**Volume per atom and density of crystals of space group P2_1/m**

Below are volume per atom and density of 15 crystals of space group P2_1/m, calculated with PBEsol using VASP.

| crystal | volume per atom (Å³) | density (g/cm³) |
|---|---|---|
| TiW | 15.731 | 12.23 |
| HfNb | 19.334 | 11.65 |
| PdPtSiGe | 15.402 | 10.84 |
| TiPtSi2 | 15.312 | 8.11 |
| Sn2PbO3 | 18.198 | 7.49 |
| SnPbTeSe | 29.659 | 7.45 |
| YInN2 | 13.490 | 7.13 |
| Ti2Ni2SiGe | 13.158 | 6.60 |
| TaNbO5 | 13.830 | 6.07 |
| TiPdSi2 | 14.685 | 5.95 |
| HfSi2N4 | 12.223 | 5.64 |
| WMoO6 | 13.937 | 5.60 |
| ZrVSi2 | 15.196 | 5.42 |
| Sb4SeS5 | 24.020 | 5.02 |
| Al6Se7 | 20.647 | 4.42 |

The density is highest for TiW and lowest for Al6Se7, at 12.23 g/cm³ and 4.42 g/cm³ respectively. Sorting the table by volume per atom leaves the density without any clear pattern. Density is the mean atomic mass divided by the volume per atom. With mass in u and volume in Å³, multiplying by 1.6605 gives g/cm³.